This table covers 9 ruthenium-doped crystals. For each, it gives the density of states near the Fermi level and substitution energy. We calculated them with r2SCAN in VASP 6.6.1.

```
crystal     crystal structure                      defect  DOS within 0.4 eV of the Fermi level (states/eV per atom)  substitution energy (eV)
MoP2                   Cmc2_1  Ru-doped, cell of 36 atoms                                                      0.173                      0.78
ZrHf3Ti2N6               C2/m  Ru-doped, cell of 24 atoms                                                      0.332                      4.60
CuRh2Si               Heusler  Ru-doped, cell of 32 atoms                                                      0.487                      0.71
CoNiSi4                  Pmmn  Ru-doped, cell of 24 atoms                                                      0.217                      0.55
Ir3W                 P6_3/mmc  Ru-doped, cell of 24 atoms                                                      0.508                     −0.05
VIr3               Cu3Au type  Ru-doped, cell of 32 atoms                                                      0.586                      0.38
ThIr3B2                P6/mmm  Ru-doped, cell of 36 atoms                                                      0.378                      0.26
Fe6Si                    R-3m  Ru-doped, cell of 28 atoms                                                      0.596                      0.38
ThGaIr                  P-62m  Ru-doped, cell of 27 atoms                                                      0.600                      1.05
```

The density of states near the Fermi level ranges from 0.173 states/eV per atom for Ru-doped MoP2 to 0.600 states/eV per atom for Ru-doped ThGaIr. The density of states near the Fermi level and the substitution energy show no clear relation in this table.

The defect energies assume neutral defects. Atoms are exchanged with the pure elements.